Crystals of three elements: effective electron mass and minimum direct gap

The effective electron mass and minimum direct gap of 9 crystals of three elements were calculated with PBEsol in FLEUR and are tabulated below. Structures had previously been relaxed with PBE. The mean atomic mass is not a calculated result but follows from the chemical formula.

| crystal | electron mass (mₑ) | minimum direct gap (eV) | mean atomic mass (u) |
|---|---|---|---|
| AlInO3 (R3c) | 0.27 | 2.21 | 37.96 |
| Na2ZnO2 (Ibam) | 0.29 | 1.35 | 28.67 |
| Mg3Zn2O5 (R-3m) | 0.30 | 2.18 | 28.37 |
| RuOsAs4 (P2/m) | 0.32 | 0.74 | 98.50 |
| Rb2SnBr6 (Fm-3m) | 0.38 | 1.24 | 85.45 |
| ZrSO (half-Heusler) | 0.45 | 1.50 | 46.43 |
| SrZrO3 (cubic perovskite) | 0.50 | 3.55 | 45.37 |
| Na5AgF6 (P2/m) | 0.68 | 2.45 | 28.07 |
| Na2PtO2 (Immm) | 0.86 | 1.90 | 54.61 |

Mean atomic mass and minimum direct gap tend to move in opposite directions, a higher mean atomic mass mostly going with a smaller minimum direct gap. SrZrO3 departs from this: its mean atomic mass is higher than that of Mg3Zn2O5 (45.37 u against 28.37 u), yet its minimum direct gap is larger (3.55 eV against 2.18 eV). Of the crystals listed, SrZrO3 has the largest minimum direct gap (3.55 eV) and RuOsAs4 the smallest minimum direct gap (0.74 eV).